## Gap between filled and empty levels and maximum atomic spin moment computed for point defects in crystals that contain fluorine

Here are 8 point defects in crystals that contain fluorine with their gap between filled and empty levels and maximum atomic spin moment. The values were calculated with HSE06, using the unnamed plane-wave code. For the crystal structures, a relaxation with another method, PBE, was done first.

```
crystal    crystal structure                                                              defect  gap between filled and empty levels (eV)  max. spin moment of an atom (μB)
CaClF               P6_3/mmc                                         F vacancy, cell of 23 atoms                                       1.3                               0.0
La2SbClF2               P4mm                                         F vacancy, cell of 23 atoms                                       0.4                               0.0
LiF                rock salt                                        Li vacancy, cell of 53 atoms                                       0.0                               0.1
CdSnF6                   R-3  Bi-doped, +3% biaxial strain in the (0001) plane, cell of 32 atoms                                       1.4                               0.1
ZrZnF6                 Fm-3m                                        Zr vacancy, cell of 31 atoms                                       0.0                               0.4
ZrSeF2                P4/mmm                                          Nb-doped, cell of 32 atoms                                       0.9                               0.6
NaCo5O3F5                 Cm                  Co vacancy (next to 4 F and 2 O), cell of 27 atoms                                       0.7                               3.0
NaFeF3                  Cmcm                                    H interstitial, cell of 31 atoms                                       0.8                               3.5
```

Knowing the maximum atomic spin moment of a crystal here tells you little about its gap between filled and empty levels.